# Point defects in crystals that contain aluminium: defect formation energy and outward shift of the neighbours

Below you will find 11 point defects in crystals that contain aluminium, each with its defect formation energy and outward shift of the neighbours as calculated in SevenNet with SevenNet-0.

```
crystal     crystal structure                                                defect  defect formation energy (eV)  mean outward shift of neighbours (Å)
Al8SbAs7                   Pm     Sb-on-As antisite (site 6 of 7), cell of 32 atoms                          0.75                                 0.148
AlAs              zinc blende                   Al-on-As antisite, cell of 32 atoms                          1.29                                 0.081
Al3GaO6                    R3     Ga-on-Al antisite (site 1 of 3), cell of 40 atoms                          3.02                                 0.052
AlPtMo6                  Pm-3                   Al-on-Pt antisite, cell of 32 atoms                          0.05                                 0.012
TiTaAl6                 P-6m2     Ta-on-Al antisite (site 1 of 2), cell of 24 atoms                          0.25                                 0.004
Al5GaN6                  P31m             N vacancy (site 1 of 3), cell of 35 atoms                          6.02                                -0.009
AlGaInAs3                  Cm     Al-on-Ga antisite (site 2 of 2), cell of 24 atoms                         -0.32                                -0.012
Al2CoCu                P4/mmm                   Cu-on-Al antisite, cell of 32 atoms                          0.74                                -0.013
Al4CuAu                  I422                   Cu-on-Au antisite, cell of 24 atoms                          0.33                                -0.095
CaAl8Au4Si               P4mm            Au vacancy (site 1 of 4), cell of 27 atoms                          1.98                                -0.177
Al3Ga2Sb5                Imm2  Sb vacancy (next to 1 Al and 3 Ga), cell of 29 atoms                          2.01                                -0.418
```

The outward shift of the neighbours ranges from -0.418 Å for the Sb vacancy in Al3Ga2Sb5 up to 0.148 Å for the Sb-on-As antisite in Al8SbAs7. In this table the defect formation energy and the outward shift of the neighbours show no clear relation to each other. The 3 crystals that contain arsenic have a mean outward shift of the neighbours of 0.072 Å, the others one of -0.081 Å.